**Computed band gap, density and mean nearest-neighbour distance across crystals that contain oxygen**

The table lists band gap, density and mean nearest-neighbour distance for 8 crystals that contain oxygen. All values were calculated with WC in ABINIT.

```
crystal                    band gap (eV)  density (g/cm³)  mean nearest-neighbour distance (Å)
TiGeO4 (F-43m)                       4.4            2.258                                1.748
CaSiO3 (cubic perovskite)            3.9            4.256                                1.930
LiO (P4_2/mnm)                       3.2            1.959                                1.709
BaTiO3 (R3m)                         2.3            6.039                                2.061
NaO (P4_2/mnm)                       2.3            2.094                                1.902
SnO2 (P3_221)                        1.8            4.941                                1.951
Ag2O (Pn-3m)                         0.0            7.346                                2.041
CdO (rock salt)                      0.0            8.247                                2.347
```

Look at density and mean nearest-neighbour distance side by side. A higher density usually comes with a larger mean nearest-neighbour distance. Take TiGeO4 and NaO. TiGeO4 has the higher density, 2.258 g/cm³ against 2.094 g/cm³. But its mean nearest-neighbour distance is smaller, 1.748 Å against 1.902 Å. The largest mean nearest-neighbour distance belongs to CdO (2.347 Å). The smallest mean nearest-neighbour distance belongs to LiO (1.709 Å).